## Computed volume per atom, maximum zone-centre phonon frequency without LO shift, density and formation energy for a set of crystals that contain lanthanum

The following table reports calculated volume per atom, maximum zone-centre phonon frequency without LO shift, density and formation energy for 7 crystals that contain lanthanum, obtained with PBE in Quantum ESPRESSO.

| crystal | volume per atom (Å³) | max. phonon at Γ, no LO shift (cm⁻¹) | density (g/cm³) | formation energy (eV/atom) |
|---|---|---|---|---|
| LaSc2 (cubic Laves) | 30.5 | 153.34 | 4.15 | 0.27 |
| LaYS3 (P3m1) | 25.2 | 278.49 | 4.27 | -2.08 |
| LaAgSeO (P3m1) | 24.0 | 281.88 | 5.92 | -1.65 |
| La4SbAs3 (Pm-3m) | 31.1 | 150.68 | 6.01 | -1.46 |
| SrLaNbZnO6 (F-43m) | 13.1 | 809.19 | 6.11 | -2.66 |
| La2O3 (P-3m1) | 16.7 | 428.62 | 6.49 | -3.41 |
| LaTe (rock salt) | 34.1 | 146.10 | 6.49 | -1.59 |

Among the crystals considered, LaSc2 has the highest formation energy (0.27 eV/atom), whereas La2O3 has the lowest formation energy (-3.41 eV/atom). For the majority of entries, a crystal whose volume per atom is larger than that of another also has a higher formation energy. Comparing LaTe and LaSc2 shows a deviation from this behaviour, since LaTe combines a larger volume per atom (34.1 Å³ against 30.5 Å³) with a formation energy that is lower (-1.59 eV/atom against 0.27 eV/atom). The mean formation energy is -2.57 eV/atom among the 3 crystals that contain oxygen and -1.22 eV/atom among the remaining ones.